For a first look at crystals that contain oxygen, the table shows the degree of spin polarisation near the Fermi level, density of states near the Fermi level and net spin moment per atom of 15 of them, as calculated with r2SCAN in VASP 6.6.1. The crystal structures themselves come from an earlier relaxation with PBE, a separate method. The mean atomic mass is worked out from the formula, not from the calculations.

| crystal | degree of spin polarisation (%) | DOS within 0.2 eV of the Fermi level (states/eV per atom) | mean atomic mass (u) | net moment per atom (μB) |
|---|---|---|---|---|
| MgCuO2 (Cm) | 100 | 0.44 | 30 | 0.25 |
| FeCoO3 (R-3) | 90 | 0.67 | 33 | 0.20 |
| TiNbO4 (P-4m2) | 98 | 0.55 | 34 | 0.17 |
| MnRuO4 (Cmmm) | 14 | 0.62 | 37 | 0.69 |
| SrVO3 (cubic perovskite) | 97 | 0.29 | 37 | 0.20 |
| CaRuO3 (I4/mcm) | 97 | 0.31 | 38 | 0.40 |
| FeNi2TeO6 (R3) | 76 | 0.11 | 40 | 0.81 |
| Sr2VO4 (I4/mmm) | 98 | 0.30 | 41 | 0.14 |
| Mn6Cu2CO (P4/mmm) | 16 | 0.31 | 48 | 2.06 |
| Sr2RuSnO6 (P4/mmm) | 87 | 0.21 | 49 | 0.21 |
| Ba2ZrFeO6 (Fm-3m) | 100 | 0.16 | 52 | 0.40 |
| BaSrRu2O6 (P4/mmm) | 62 | 0.25 | 52 | 0.42 |
| BaSrRu2O6 (Imm2) | 78 | 0.27 | 52 | 0.40 |
| La2HfCoO6 (Fm-3m) | 100 | 0.52 | 61 | 0.30 |
| LaMnSbO (P4/nmm) | 45 | 0.39 | 83 | 1.08 |

Crystals with a larger net spin moment per atom mostly have a lower degree of spin polarisation near the Fermi level. Ba2ZrFeO6 and FeCoO3 go against this. With 0.40 μB, Ba2ZrFeO6 has the larger net spin moment per atom (for FeCoO3 it is 0.20 μB), but the degree of spin polarisation near the Fermi level of Ba2ZrFeO6, 100 %, is higher than that of FeCoO3, 90 %. We can split the table into two groups: 3 crystals that contain manganese, with a mean net spin moment per atom of 1.28 μB, and the rest, with a mean of 0.33 μB.